The elastic constant C12, longitudinal speed of sound and formation energy shown in the table for 10 crystals of space group R3m are not measured but computed, using PET-MAD-S 1.6 as implemented in UPET.

```
crystal       C12 (GPa)  longitudinal speed of sound (km/s)  formation energy (eV/atom)
Al3Ga4InSb8          31                                4.06                      −0.239
Be4CdSe2S3           43                                5.91                      −0.975
Al2Ga2InSb5          30                                4.03                      −0.234
HfTaSiC              98                                4.98                      −0.680
Si3Ge4Pb             40                                4.72                       0.136
Tl3S3N               19                                2.08                       0.012
Cd6Hg2Te6SeS         32                                3.08                      −0.513
BaSbH                15                                3.18                      −0.769
Sc2AlInN4           133                                8.45                      −1.398
TaMoC2              238                                5.46                       0.095
```

The two ends of the table in elastic constant C12 are TaMoC2, with 238 GPa, and BaSbH, with 15 GPa, the former having the highest elastic constant C12 and the latter the lowest elastic constant C12. If we order the crystals by elastic constant C12, we see that those with a higher elastic constant C12 mostly also have a higher longitudinal speed of sound, though not in every case. Compare Cd6Hg2Te6SeS with Al2Ga2InSb5: Cd6Hg2Te6SeS has the higher elastic constant C12, 32 GPa against 30 GPa, while its longitudinal speed of sound of 3.08 km/s is lower than the 4.03 km/s of Al2Ga2InSb5. Averaged over the 3 crystals that contain antimony, the elastic constant C12 comes to 25 GPa. The remaining crystals give a mean of 86 GPa.